### Crystals that contain antimony: calculated formation energy, maximum zone-centre phonon frequency without LO shift, volume per atom and density

The table below lists the formation energy, maximum zone-centre phonon frequency without LO shift, volume per atom and density of 8 crystals that contain antimony, all calculated with SG4 in VASP.

<table>
<tr><th>crystal</th><th>structure</th><th>formation energy (eV/atom)</th><th>max. phonon at Γ, no LO shift (cm⁻¹)</th><th>volume per atom (Å³)</th><th>density (g/cm³)</th></tr>
<tr><td>BiSbSe3</td><td>C2/m</td><td>0.00</td><td>187.8</td><td>26.3</td><td>7.2</td></tr>
<tr><td>GaHgSbTe</td><td>R3m</td><td>-0.09</td><td>209.1</td><td>31.2</td><td>6.9</td></tr>
<tr><td>GaHgSbSe</td><td>R3m</td><td>-0.17</td><td>229.3</td><td>28.6</td><td>6.8</td></tr>
<tr><td>Ga2In5Sb7</td><td>R3m</td><td>-0.01</td><td>203.3</td><td>32.8</td><td>5.7</td></tr>
<tr><td>Ga3InSb4</td><td>P-43m</td><td>-0.05</td><td>209.0</td><td>29.9</td><td>5.6</td></tr>
<tr><td>AlSb</td><td>Cmcm</td><td>0.01</td><td>248.9</td><td>22.4</td><td>5.5</td></tr>
<tr><td>Al4GaSb2As3</td><td>I-4m2</td><td>-0.21</td><td>361.2</td><td>25.0</td><td>4.3</td></tr>
<tr><td>Al2SbAs</td><td>R3m</td><td>-0.16</td><td>358.5</td><td>25.8</td><td>4.0</td></tr>
</table>

Of all the crystals in the table, Al4GaSb2As3 has the highest maximum zone-centre phonon frequency without LO shift, 361.2 cm⁻¹, and BiSbSe3 the lowest, 187.8 cm⁻¹. As a rule, though not without exceptions, a higher density goes together with a lower maximum zone-centre phonon frequency without LO shift in this table. GaHgSbTe and Ga2In5Sb7 go against this tendency. GaHgSbTe has the higher density (6.9 g/cm³ against 5.7 g/cm³), yet its maximum zone-centre phonon frequency without LO shift is higher: 209.1 cm⁻¹ against 203.3 cm⁻¹. For the 3 crystals that contain aluminium, the maximum zone-centre phonon frequency without LO shift averages 322.9 cm⁻¹, whereas the remaining crystals have a mean of 207.7 cm⁻¹.